In the following table, 9 crystals that contain silicon are compared by their minimum direct gaps, as calculated with HSE06+D3(BJ) in VASP 6.6.1. Before these calculations, all structures had been relaxed using PBEsol. The chemical formula fixes the mean atomic mass, so this quantity requires no calculation.

| crystal | minimum direct gap (eV) | mean atomic mass (u) |
|---|---|---|
| SiC (wurtzite) | 5.08 | 20 |
| Mg2SiO4 (spinel) | 6.82 | 20 |
| CaCu2SiTe4 (I-42m) | 2.19 | 88 |
| Si2GeSnO8 (Pmmm) | 4.27 | 31 |
| SiO2 (P3_121) | 7.99 | 20 |
| Si2Se3S (C2) | 3.45 | 54 |
| SiO2 (C222_1) | 7.43 | 20 |
| SiSn (zinc blende) | 1.41 | 73 |
| SiO2 (P3_221) | 7.99 | 20 |

In most cases, a crystal with a higher mean atomic mass than another has the smaller minimum direct gap of the two. The tendency does not hold for CaCu2SiTe4 and SiSn: CaCu2SiTe4 has the higher mean atomic mass of the two, 88 u against 73 u, but its minimum direct gap, 2.19 eV, is larger than that of SiSn, 1.41 eV. Averaged over the 5 crystals that contain oxygen, the minimum direct gap is 6.90 eV. The remaining crystals give a mean of 3.03 eV.